Calculated with rSCAN in GPAW, the band gaps of 8 crystals that contain aluminium are collected in the table below. Structures come from a prior relaxation with LDA. No calculation enters the mean atomic mass, which the formula alone fixes.

| crystal | structure | mean atomic mass (u) | band gap (eV) |
|---|---|---|---|
| Al2CdTe4 | I-4 | 96.68 | 2.03 |
| Al2SbAs | R3m | 62.66 | 0.96 |
| HfNbCr2Al2C2 | P3m1 | 56.67 | 0.00 |
| NbCr2Al2MoC2 | P3m1 | 46.35 | 0.00 |
| InAlN2 | P3m1 | 42.45 | 1.46 |
| LaYAl2O6 | R32 | 37.78 | 5.14 |
| YAlO3 | R-3c | 32.78 | 5.74 |
| Al2O3 | R-3c | 20.39 | 7.30 |

The 3 crystals that contain oxygen have a mean band gap of 6.06 eV, the others one of 0.89 eV. Crystals with a larger band gap mostly have a lower mean atomic mass. The tendency fails for Al2CdTe4 and NbCr2Al2MoC2. Although Al2CdTe4 has the larger band gap, 2.03 eV against 0.00 eV, its mean atomic mass of 96.68 u is higher than the 46.35 u of NbCr2Al2MoC2.